Consider the following 10 films that contain oxygen. Their electron affinity, ionisation energy and band gap were calculated using SIESTA 5.4.2 at the WC level, and the results are given in the table. All geometries were taken from earlier relaxations with r2SCAN.

| crystal | crystal structure | film | electron affinity (eV) | ionisation energy (eV) | band gap (eV) |
|---|---|---|---|---|---|
| LaYO3(10-10) | R32 | 5.2 Å | 1.25 | 3.8 | 2.573 |
| MgZnO2(010) | Pmc2_1 | 16.8 Å | 3.23 | 5.0 | 1.781 |
| NbVO4(110) | I4_1md | 4.7 Å | 4.84 | 5.0 | 0.204 |
| Ba2YNbO6(110) | Fm-3m | 8.9 Å | 2.73 | 5.1 | 2.359 |
| YAlO3(11-20) | R-3c | 7.9 Å | 2.33 | 6.4 | 4.057 |
| AlInO3(11-20) | R3c | 7.7 Å | 4.76 | 6.6 | 1.789 |
| ScTaO4(010) | P2/c | 11.3 Å | 2.82 | 6.8 | 3.938 |
| LiTaO3(11-20) | R3c | 7.8 Å | 3.83 | 6.9 | 3.068 |
| GaInO3(11-20) | R3c | 10.5 Å | 5.56 | 6.9 | 1.364 |
| SiO2(101) | P4_12_12 | 12.3 Å | 2.22 | 8.2 | 5.992 |

The largest band gap in the table belongs to SiO2(101), at 5.992 eV, and the smallest to NbVO4(110), at 0.204 eV. The electron affinity and the band gap broadly move in opposite directions: the crystals with a larger electron affinity are, for the most part, those with a smaller band gap. This does not hold for every pair. Although the electron affinity of YAlO3(11-20) (2.33 eV) is larger than that of LaYO3(10-10) (1.25 eV), the band gap of YAlO3(11-20) is larger: 4.057 eV against 2.573 eV.